## Computed mean nearest-neighbour distance and density of crystals that contain germanium

The values in the table were obtained from PBEsol calculations in VASP and cover the mean nearest-neighbour distance and density of 9 crystals that contain germanium. The mean atomic mass was derived from the formula of each crystal rather than calculated.

| crystal | structure | mean atomic mass (u) | mean nearest-neighbour distance (Å) | density (g/cm³) |
|---|---|---|---|---|
| Ge2SnN4 | Cc | 45.71 | 1.8669 | 6.11 |
| MnGe3S4 | Pmmm | 50.13 | 2.6051 | 4.53 |
| TlGe2BiN4 | I-4 | 76.83 | 2.0354 | 8.66 |
| NiIrSiGe | Pm | 87.91 | 2.3509 | 10.69 |
| Zn2Ge2Pb | I4/mmm | 96.64 | 2.6883 | 8.08 |
| Ta3Ni3SiGe2 | P-6 | 99.14 | 2.4356 | 12.01 |
| Ge3SnTe4 | Pmmm | 105.88 | 2.9692 | 6.49 |
| GeSn5 | Cm | 111.03 | 2.7263 | 5.63 |
| BaPtGe | P2_13 | 135.01 | 2.6881 | 8.76 |

- On the whole, the mean atomic mass was higher where the mean nearest-neighbour distance was larger, although the tendency was not strict.
- Against this tendency, MnGe3S4 had a larger mean nearest-neighbour distance than NiIrSiGe (2.6051 Å against 2.3509 Å) but a mean atomic mass that was lower (50.13 u against 87.91 u).
- Likewise, BaPtGe had a mean atomic mass of 135.01 u while Ge3SnTe4 had one of 105.88 u, which was lower, even though Ge3SnTe4 had the larger mean nearest-neighbour distance (2.9692 Å against 2.6881 Å).
- With a mean nearest-neighbour distance of 2.6883 Å for Zn2Ge2Pb and 2.6881 Å for BaPtGe, the two crystals were close in mean nearest-neighbour distance, yet their mean atomic mass came out clearly apart, at 96.64 u and 135.01 u.